### A table of density of states near the Fermi level and Fermi velocity for elemental crystals

The table below lists the density of states near the Fermi level and Fermi velocity of 10 elemental crystals. All values were calculated with PBEsol+SOC using FLEUR MaX-R8.1. These calculations start from structures that had been relaxed with PBE, not with the method used for the values themselves.

| crystal | structure | DOS within 0.2 eV of the Fermi level (states/eV per atom) | mean Fermi velocity (×10⁵ m/s) |
|---|---|---|---|
| Yb | bcc | 2.8 | 0.8 |
| Yb | fcc | 3.6 | 0.9 |
| W | fcc | 1.0 | 4.6 |
| Ta | fcc | 1.3 | 5.1 |
| Mo | fcc | 1.3 | 5.3 |
| Ta | bcc | 1.4 | 5.7 |
| Tl | hcp | 0.4 | 10.3 |
| Cu | fcc | 0.3 | 10.7 |
| Ag | bcc | 0.3 | 13.5 |
| In | bcc | 0.5 | 14.3 |

The density of states near the Fermi level and the Fermi velocity tend to move in opposite directions: where the density of states near the Fermi level is higher, the Fermi velocity is mostly lower. Ta (bcc) and W are one example that goes against this tendency. Ta (bcc) has the higher density of states near the Fermi level (1.4 states/eV per atom against 1.0 states/eV per atom), but its Fermi velocity is higher: 5.7 ×10⁵ m/s against 4.6 ×10⁵ m/s. The Fermi velocity of In, 14.3 ×10⁵ m/s, is the highest in the table, while that of Yb (bcc), 0.8 ×10⁵ m/s, is the lowest.